Point defects in crystals that contain tin: change in volume per atom, substitution energy, density of states near the Fermi level and distance to the site's neighbours

Here we report the change in volume per atom, substitution energy, density of states near the Fermi level and distance to the site's neighbours for 16 point defects in crystals that contain tin, all calculated with r2SCAN using the unnamed code.

\begin{tabular}{lrrrrrr}
\hline
crystal & crystal structure & defect & change in volume (\%) & substitution energy (eV) & DOS within 0.4 eV of the Fermi level (states/eV per atom) & mean distance to neighbours (Å) \\
\hline
Nb3Sn & Pm-3n & Mo-doped, cell of 32 atoms & -0.569 & 0.1 & 1.064 & 3.0556 \\
Ti5Sn3 & P6\_3/mcm & Bi-doped, cell of 32 atoms & 0.554 & 0.6 & 0.855 & 2.9639 \\
Mo3Sn & Pm-3n & Ga-doped, cell of 32 atoms & -1.088 & -1.0 & 0.540 & 2.7807 \\
Ba5Ga5Sn & P-6m2 & Al-doped, cell of 44 atoms & 0.093 & 2.0 & 0.423 & 3.5179 \\
IrSn2 & fluorite & Sb-doped, cell of 24 atoms & 0.328 & 0.1 & 0.393 & 2.7359 \\
RhSn2 & I4/mcm & In-doped, cell of 24 atoms & -0.100 & -0.1 & 0.363 & 3.2285 \\
Zr2SnC & P6\_3/mmc & Cl-doped, cell of 32 atoms & 1.601 & 1.6 & 0.354 & 2.5092 \\
Au2PdSn3 & R-3c & Ag-doped, cell of 24 atoms & 1.397 & 1.1 & 0.341 & 2.8776 \\
AuSn & NiAs type & Fe-doped, cell of 32 atoms & -1.261 & 0.8 & 0.336 & 2.7603 \\
SiGeSn2 & P3m1 & Sb-doped, cell of 32 atoms & 2.292 & 0.3 & 0.179 & 2.8375 \\
SiSn2Pb & P2\_1/m & Ga-doped, cell of 32 atoms & -2.066 & -0.4 & 0.172 & 2.6101 \\
GeSn7 & P-43m & P-doped, cell of 32 atoms & 0.201 & 0.5 & 0.124 & 2.6774 \\
Si4GeSn3 & P-43m & Bi-doped, cell of 32 atoms & 2.663 & 1.3 & 0.118 & 2.7466 \\
Ge3Sn & Fmm2 & Ga-doped, cell of 32 atoms & -1.539 & -0.1 & 0.112 & 2.4804 \\
SiSn & Cm & Al-doped, cell of 32 atoms & 0.261 & -0.1 & 0.111 & 2.6221 \\
Si3GeSn2C4 & P3m1 & P-doped, cell of 40 atoms & 2.763 & -0.5 & 0.093 & 2.4369 \\
\hline
\end{tabular}

A higher density of states near the Fermi level generally goes with a larger distance to the site's neighbours in this table. Cl-doped Zr2SnC breaks the pattern relative to Bi-doped Si4GeSn3. Its density of states near the Fermi level is higher (0.354 states/eV per atom against 0.118 states/eV per atom), while its distance to the site's neighbours is smaller (2.5092 Å against 2.7466 Å). The mean density of states near the Fermi level is 0.125 states/eV per atom among the 5 crystals that contain germanium and 0.450 states/eV per atom among the others.

Neutral defects only: the energies count atoms as exchanged with the pure elements.